Here are calculated minimum direct gaps for 6 crystals that contain aluminium. The calculations were done with PBE+U in SIESTA. I used structures that had already been relaxed with PBE. Mean atomic masses are not from the calculations but from the formulas.

| crystal | structure | minimum direct gap (eV) | mean atomic mass (u) |
|---|---|---|---|
| AlInCu2Se4 | P-3m1 | 0.9 | 73 |
| AlInCu2S4 | P-3m1 | 1.5 | 50 |
| AlInCu2O4 | P-3m1 | 1.7 | 42 |
| YScAl2O6 | Imm2 | 3.8 | 28 |
| LaYAl2O6 | Imm2 | 4.2 | 38 |
| LuYAl2O6 | Imm2 | 4.5 | 41 |

The largest minimum direct gap in the table belongs to LuYAl2O6 (4.5 eV), the smallest to AlInCu2Se4 (0.9 eV). Sorting by mean atomic mass puts the crystals roughly, but not exactly, in order of falling minimum direct gap. LuYAl2O6 does not fit the trend. Compared with YScAl2O6, its mean atomic mass is higher (41 u against 28 u), while its minimum direct gap is larger (4.5 eV against 3.8 eV). AlInCu2O4 1.7 eV, AlInCu2S4 1.5 eV, AlInCu2Se4 0.9 eV: replacing one element by heavier members of its group lowers the minimum direct gap at every step.